# The density and lattice parameter a of crystals of the CsCl type

The following table contains the density and lattice parameter a of 15 crystals of the CsCl type. These values were obtained by calculation with revPBE, run in VASP. The mean atomic mass did not come from the calculations. It was obtained directly from the formula of each crystal. It is known that revPBE tends to overestimate volumes slightly, and the densities are correspondingly slightly underestimated.

| crystal | density (g/cm³) | mean atomic mass (u) | a (Å) |
|---|---|---|---|
| AlNi | 5.8 | 42.8 | 2.909 |
| ZnCu | 7.9 | 64.5 | 2.998 |
| TiNi | 6.4 | 53.3 | 3.025 |
| AlP | 3.1 | 29.0 | 3.129 |
| TiAl | 3.8 | 37.4 | 3.205 |
| InPd | 10.0 | 110.6 | 3.328 |
| LiHg | 8.7 | 103.8 | 3.406 |
| AgCl | 5.6 | 71.7 | 3.492 |
| NaCl | 2.1 | 29.2 | 3.583 |
| BiS | 8.5 | 120.5 | 3.618 |
| HoSe | 8.4 | 122.0 | 3.645 |
| PbS | 7.9 | 119.6 | 3.687 |
| YHg | 9.1 | 144.7 | 3.756 |
| PbSe | 8.5 | 143.1 | 3.817 |
| PbTe | 8.4 | 167.4 | 4.039 |

The lattice parameter a ranged from 2.909 Å for AlNi to 4.039 Å for PbTe. The lattice parameter a and the mean atomic mass generally rose together: a larger lattice parameter a mostly went with a higher mean atomic mass. This tendency did not hold for NaCl and ZnCu. Although NaCl had the larger lattice parameter a (3.583 Å against 2.998 Å), its mean atomic mass of 29.2 u was lower than the 64.5 u of ZnCu. Another such case was found for AlP and AlNi. Of the two, AlP had the larger lattice parameter a, at 3.129 Å compared with 2.909 Å for AlNi, but its mean atomic mass was lower, at 29.0 u against 42.8 u. Averaged over the 3 crystals that contain lead, the lattice parameter a was 3.848 Å, and over the remaining ones 3.341 Å.